Computed layer spacing, band gap and effective hole mass for a set of sheets that contain tin

For 8 sheets that contain tin, the layer spacing, band gap and effective hole mass were calculated with PBE+D3(BJ), using GPAW 26.7.0, and are listed below.

\begin{tabular}{lrrrr}
\hline
crystal & form & layer spacing (Å) & band gap (eV) & hole mass (mₑ) \\
\hline
CdSnS2 & 2 layers & 7.590 & 0.39 & 0.3 \\
Sn4TeSe4S3 & 2 layers & 6.040 & 0.56 & 0.4 \\
SnSe2 & 4 layers & 6.019 & 0.58 & 1.1 \\
Sn4Se5S3 & 2 layers & 5.975 & 0.75 & 0.3 \\
Pt3SnS8 & 2 layers & 5.045 & 0.88 & 0.8 \\
PtSnSeS3 & 2 layers & 5.402 & 0.96 & 0.8 \\
Zr2PtSnS8 & 2 layers & 5.632 & 1.12 & 1.5 \\
BaSnF4 & 2 layers & 11.043 & 3.43 & 1.8 \\
\hline
\end{tabular}

As a tendency, the crystals with the larger effective hole masses also have the larger band gaps. Sn4TeSe4S3 and Sn4Se5S3 depart from this tendency. The effective hole mass of Sn4TeSe4S3 is larger (0.4 mₑ against 0.3 mₑ), but its band gap is smaller (0.56 eV against 0.75 eV).